**Results for crystals of two elements: density and volume per atom**

The unnamed code was used with r2SCAN to calculate the density and volume per atom of 17 crystals of two elements. The table gives the results. The mean atomic mass is not a calculated result. It follows from the formula.

| crystal | structure | density (g/cm³) | volume per atom (Å³) | mean atomic mass (u) |
|---|---|---|---|---|
| BiTe | CsCl type | 9.4 | 29.8 | 168.29 |
| PbTe | R3m | 8.0 | 34.9 | 167.40 |
| HgTe | P3_121 | 8.3 | 32.8 | 164.09 |
| ZnAu | CsCl type | 14.0 | 15.6 | 131.18 |
| PtSe2 | rutile | 8.9 | 21.9 | 117.67 |
| GeTe | R3m | 5.9 | 28.0 | 100.11 |
| CuI | P6_3/mmc | 5.3 | 30.1 | 95.22 |
| GdN | P4mm | 10.3 | 13.8 | 85.63 |
| Sn2C | P3m1 | 6.3 | 21.9 | 83.14 |
| KI | zinc blende | 2.2 | 62.3 | 83.00 |
| Zr3Si | Cu3Au type | 6.3 | 19.9 | 75.44 |
| AlNi | R-3m | 5.8 | 12.2 | 42.84 |
| TiO3 | Cu3Au type | 4.9 | 8.1 | 23.97 |
| MgO | rock salt | 3.6 | 9.3 | 20.15 |
| Si3N4 | I-43d | 3.5 | 9.6 | 20.04 |
| SiO2 | I4_122 | 2.3 | 14.8 | 20.03 |
| Be2C | antifluorite | 2.5 | 6.7 | 10.01 |

Crystals with a larger volume per atom mostly have a higher mean atomic mass as well. KI is an exception. Its volume per atom is larger than that of ZnAu, 62.3 Å³ against 15.6 Å³. Yet its mean atomic mass is lower, 83.00 u against 131.18 u.